## Calculated electron affinity, band gap and ionisation energy for films with (10-10) faces

Below are electron affinity, band gap and ionisation energy of 6 films with (10-10) faces. All values come from PBEsol+D3 calculations run in SIESTA 5.4.2.

```
crystal         crystal structure                    film  electron affinity (eV)  band gap (eV)  ionisation energy (eV)
Zn2TeSe(10-10)                  –  7 Å, Se at the surface                     3.6            2.1                   5.799
ZnTe(10-10)                     –  7 Å, Te at the surface                     3.3            1.9                   5.236
InN(10-10)               wurtzite                   9.3 Å                     4.7            0.5                   5.207
HgTe(10-10)              wurtzite                   4.0 Å                     3.5            1.5                   4.991
SiC(10-10)               wurtzite         8.0 Å, H-capped                     2.1            2.8                   4.959
InAs(10-10)              wurtzite                   7.4 Å                     3.9            0.9                   4.879
```

Where the band gap is larger, the electron affinity is smaller in most cases. Not every pair follows this. For Zn2TeSe(10-10) the band gap is 2.1 eV, for ZnTe(10-10) it is 1.9 eV, yet the electron affinity of Zn2TeSe(10-10), at 3.6 eV, is larger than the 3.3 eV of ZnTe(10-10). SiC(10-10) has the largest band gap (2.8 eV), InN(10-10) the smallest (0.5 eV).